This table holds minimum direct gaps for 8 crystals of space group R3m. The calculations used HSE06 as implemented in VASP 6.6.1. All crystal structures had been relaxed with r2SCAN before these calculations. Unlike the other columns, the mean atomic mass follows directly from the formula.

```
crystal     mean atomic mass (u)  minimum direct gap (eV)
Al2O3                       20.4                      6.1
AlN                         20.5                      5.6
Ga2O3                       37.5                      3.7
In2O3                       55.5                      2.4
CdSnO3                      55.8                      1.0
Zn2HgS3                     71.3                      1.8
In4CdP4Se                   77.5                      1.2
Sn2Pb3Se4S                 120.7                      0.4
```

Crystals with a higher mean atomic mass mostly have a smaller minimum direct gap. Zn2HgS3 is an exception. Its mean atomic mass is higher than that of CdSnO3 (71.3 u against 55.8 u), but its minimum direct gap is larger (1.8 eV against 1.0 eV). Down the group, the minimum direct gap falls at each step: Al2O3 6.1 eV, Ga2O3 3.7 eV, In2O3 2.4 eV. The largest minimum direct gap is found for Al2O3 (6.1 eV), the smallest minimum direct gap for Sn2Pb3Se4S (0.4 eV).